**Density and volume per atom for a set of crystals that contain potassium**

We calculated density and volume per atom for 9 crystals that contain potassium. The method was AM05, and the program was SIESTA.

```
crystal   structure  density (g/cm³)  volume per atom (Å³)
K2NaScF6     P4/mmm              2.7                15.724
KSbS2          C2/c              3.0                30.717
KNbO3           R3m              4.6                12.896
KNaTiO3        C2/c              3.0                14.515
CsK2Sb      Heusler              3.4                40.249
K4HgAs2        R-3m              3.2                37.829
KIO3         P2_1/m              3.6                19.829
K2InBiI6      Fm-3m              3.9                49.367
K2BrCl         R-3m              2.3                34.369
```

In these data, the density does not follow the volume per atom in any clear way. Density is the mean atomic mass divided by the volume per atom. With mass in u and volume in Å³, multiplying by 1.6605 gives g/cm³.